The table lists the Fermi velocity and formation energy of 9 crystals that contain gold, calculated with vdW-DF-C09 in SIESTA 5.4.2.

```
crystal    structure  mean Fermi velocity (×10⁵ m/s)  formation energy (eV/atom)
InNiAu2       P4/mmm                             5.3                     -0.0486
ZnNiAu2       P4/mmm                             5.1                     -0.1331
NiAuBi2        P-3m1                             6.0                      0.0836
LaAu       CsCl type                             6.1                     -0.6604
VAu3      Cu3Au type                             3.1                      0.1177
AuBiS2          Amm2                             7.4                     -0.1804
CoCuAuSn        P3m1                             3.4                      0.2669
InCuAu2       P4/mmm                            12.1                     -0.0760
InAu2Pd       P4/mmm                             7.1                     -0.2744
```

InCuAu2 has the highest Fermi velocity in the table, 12.1 ×10⁵ m/s, and VAu3 the lowest, 3.1 ×10⁵ m/s. As a rule, the formation energy is lower for the crystals whose Fermi velocity is higher. InCuAu2 departs from the tendency relative to LaAu: a higher Fermi velocity (12.1 ×10⁵ m/s against 6.1 ×10⁵ m/s) with a higher formation energy (-0.0760 eV/atom against -0.6604 eV/atom). NiAuBi2 and LaAu have nearly the same Fermi velocity (6.0 ×10⁵ m/s and 6.1 ×10⁵ m/s) but clearly different formation energies (0.0836 eV/atom and -0.6604 eV/atom).